10 crystals of space group I4_1/amd listed. Their density of states near the Fermi level and mean nearest-neighbour distance were calculated with PBEsol, run in VASP 6.6.1.

```
crystal	DOS within 0.2 eV of the Fermi level (states/eV per atom)	mean nearest-neighbour distance (Å)
NbS2	0.367	2.410
NbO2	0.245	2.001
Sn2N	0.417	2.280
Pb	0.581	3.183
LaGe2	0.382	2.757
Sn2C	0.319	2.299
IrO2	0.612	1.982
NbSe2	0.411	2.538
MgCuO2	0.387	2.014
NbIn	0.608	2.917
```

IrO2 has the highest density of states near the Fermi level in the table, 0.612 states/eV per atom. NbO2 has the lowest, 0.245 states/eV per atom. Density of states near the Fermi level shows no clear dependence on mean nearest-neighbour distance in these rows.